# Elastic constant C33, Debye temperature, elastic constant C11 and lattice parameter c of crystals with the hcp structure

All entries are calculated values: the elastic constant C33, Debye temperature, elastic constant C11 and lattice parameter c of 16 crystals with the hcp structure, computed with PET-OMat-S using UPET 0.3.1.

```
crystal  C33 (GPa)  elastic Debye temperature (K)  C11 (GPa)  c (Å)
Os           792.6                         449.32     686.36   4.35
Ru           604.4                         525.41     537.42   4.29
Re           550.1                         353.48     516.21   4.48
Fe           398.9                         575.86     406.83   3.88
Co           320.6                         479.08     285.42   4.01
Pt           329.0                         161.02     285.24   4.66
Be           334.0                        1337.45     270.13   3.56
Cu           245.4                         340.85     212.06   4.19
Hf           211.6                         246.87     181.14   5.06
Au           154.2                         109.04     151.60   4.88
Zr           157.7                         245.43     121.89   5.15
Al            97.9                         297.62     121.69   4.79
Ag           138.6                         201.28     118.75   4.78
Mg            56.5                         387.86      59.51   5.16
Gd            62.9                         169.07      58.96   5.76
Tl            36.6                          51.73      30.39   5.58
```

With 1337.45 K, Be has the highest Debye temperature of all entries, whereas the Debye temperature of Tl, 51.73 K, is the lowest. Lattice parameter c and Debye temperature are negatively correlated in this set: crystals whose lattice parameter c is larger mostly have a lower Debye temperature. Compared with Pt, Mg combines a larger lattice parameter c (5.16 Å versus 4.66 Å) with a higher Debye temperature (387.86 K versus 161.02 K), contrary to the tendency stated above.